## Computed Young's modulus, bulk modulus, density and Poisson's ratio for a set of crystals of four elements

The Young's modulus, bulk modulus, density and Poisson's ratio in this table belong to 10 crystals of four elements and result from calculations with MACE-MPA-0 in MACE.

| crystal | Young's modulus (GPa) | bulk modulus (GPa) | density (g/cm³) | Poisson's ratio |
|---|---|---|---|---|
| SrCaGe2O6 (Pmma) | 281.29 | 160.44 | 5.490 | 0.21 |
| Si2GeSn3O12 (P1) | 41.35 | 23.69 | 3.869 | 0.21 |
| Mg2ZrHfO6 (R3) | 183.39 | 140.60 | 5.762 | 0.28 |
| Pb8TeSe6S (P2/m) | 55.26 | 43.06 | 7.792 | 0.29 |
| Al3InSb3As (R3m) | 61.61 | 51.19 | 4.467 | 0.30 |
| AlGaFe2Co4 (P4/nmm) | 253.55 | 214.14 | 7.845 | 0.30 |
| Cs6CuAgO2 (P-6m2) | 7.31 | 7.21 | 4.127 | 0.33 |
| Ag2ReTcO8 (I-4) | 21.06 | 28.43 | 5.685 | 0.38 |
| Pr2TiAlO6 (R-3) | 81.87 | 172.68 | 6.471 | 0.42 |
| HfNbMo2N4 (P4/mmm) | 145.27 | 322.92 | 9.746 | 0.42 |

The Young's modulus is highest for SrCaGe2O6, at 281.29 GPa, and lowest for Cs6CuAgO2, at 7.31 GPa. You can see a tendency for the bulk modulus to be higher where the Young's modulus is higher.

SrCaGe2O6 and HfNbMo2N4 go against the tendency. The Young's modulus of SrCaGe2O6 is higher (281.29 GPa, compared with 145.27 GPa), and still its bulk modulus is lower: 160.44 GPa compared with 322.92 GPa. Another exception appears for Mg2ZrHfO6 and Pr2TiAlO6. The Young's modulus of Mg2ZrHfO6 is higher than that of Pr2TiAlO6, at 183.39 GPa versus 81.87 GPa, but Mg2ZrHfO6 has a lower bulk modulus: 140.60 GPa compared with 172.68 GPa.